How crystals of space group I4_1/a compare in density and lattice parameter a

Using PBEsol as implemented in VASP, we computed the density and lattice parameter a of 8 crystals of space group I4_1/a, and the table shows them side by side. Mean atomic masses are fixed by the formula alone and are not outputs of the calculations.

```
crystal  mean atomic mass (u)  density (g/cm³)  a (Å)
LaNbS4                   60.0              4.2  6.359
In4Pd                   113.1              8.3  6.074
SrWO4                    55.9              6.4  5.419
BaWO4                    64.2              6.5  5.614
LiIO4                    33.0              4.6  4.917
ScAsO4                   30.6              4.9  4.813
AgO                      61.9              7.8  6.753
CaWO4                    48.0              6.2  5.234
```

- Crystals with a higher mean atomic mass tend to have a larger lattice parameter a as well.
- The rule does not hold for every pair. In4Pd has a higher mean atomic mass than AgO (113.1 u against 61.9 u), yet a smaller lattice parameter a (6.074 Å against 6.753 Å).
- Down a group, the lattice parameter a grows at each step in this series: CaWO4 5.234 Å, SrWO4 5.419 Å, BaWO4 5.614 Å.
- The largest lattice parameter a in the table belongs to AgO, at 6.753 Å, and the smallest lattice parameter a to ScAsO4, at 4.813 Å.